Below are the electron affinity, band gap and ionisation energy of 9 films that contain nitrogen. All values come from PBE+D4 calculations run in CP2K. For the structures, we relied on a prior relaxation with PBE.

| crystal | crystal structure | film | electron affinity (eV) | band gap (eV) | ionisation energy (eV) |
|---|---|---|---|---|---|
| AlIn2N3(100) | Cmc2_1 | 15.4 Å | 4.400 | 0.796 | 5.20 |
| AlN(10-10) | wurtzite | 8.1 Å | 2.995 | 2.591 | 5.59 |
| InN(110) | zinc blende | 8.9 Å | 4.766 | 0.433 | 5.20 |
| Al9As2PN6(100) | – | 10 Å, P at the surface | 3.969 | 1.296 | 5.27 |
| Al3AsN2(100) | – | 10 Å, As at the surface | 3.868 | 1.326 | 5.19 |
| Al8SbAs4P2N(11-20) | – | 8 Å, N at the surface | 4.014 | 1.245 | 5.26 |
| AlGaPN(11-20) | R3m | 7.0 Å | 4.125 | 0.684 | 4.81 |
| GaBPN(11-20) | R3m | 8.0 Å | 4.314 | 0.859 | 5.17 |
| Al9SbAs2N6(100) | – | 10 Å, Sb at the surface | 3.863 | 1.315 | 5.18 |

The largest band gap in the table belongs to AlN(10-10) (2.591 eV), and the smallest to InN(110) (0.433 eV). There is a tendency for a larger electron affinity to come with a smaller band gap, with some exceptions. For AlIn2N3(100) against AlGaPN(11-20) it works the other way: the larger electron affinity belongs to AlIn2N3(100) (4.400 eV against 4.125 eV), but the band gap of AlIn2N3(100) is larger (0.796 eV against 0.684 eV).